### Effective electron mass, minimum direct gap and volume per atom, computed for crystals that contain tellurium

Here are 9 crystals that contain tellurium, and for each one we've got the effective electron mass, minimum direct gap and volume per atom, computed with vdW-DF-cx using SIESTA.

| crystal | structure | electron mass (mₑ) | minimum direct gap (eV) | volume per atom (Å³) |
|---|---|---|---|---|
| Ca2MgTe3 | Cc | 0.28 | 3.0 | 40.27 |
| Zn6Te5Se | P3m1 | 0.12 | 1.0 | 27.43 |
| Mg2GaCuTe4 | I-42m | 0.12 | 0.9 | 30.72 |
| Mg2Zn3Te4Se | R3m | 0.13 | 0.8 | 29.07 |
| Mg2Cd3Te4Se | R3m | 0.11 | 0.7 | 32.74 |
| Ge4TeSe3 | Pm | 0.22 | 0.7 | 24.79 |
| Mg2Cd3Hg3Te8 | P222 | 0.05 | 0.6 | 34.91 |
| Cd2TeSe | Cm | 0.06 | 0.6 | 31.10 |
| Ga2TeSe | P-3m1 | 0.08 | 0.4 | 27.61 |

Of all the crystals listed, Ca2MgTe3 comes out with the largest effective electron mass, 0.28 mₑ, while Mg2Cd3Hg3Te8 has the smallest, 0.05 mₑ. In most cases, a crystal with a larger minimum direct gap also has a larger effective electron mass. It doesn't hold for Zn6Te5Se compared with Ge4TeSe3. Its minimum direct gap is larger (1.0 eV against 0.7 eV), yet its effective electron mass, at 0.12 mₑ, is smaller than that of Ge4TeSe3, at 0.22 mₑ. Of the crystals listed, 3 contain cadmium. Their effective electron mass averages 0.07 mₑ, against 0.16 mₑ for the remaining ones.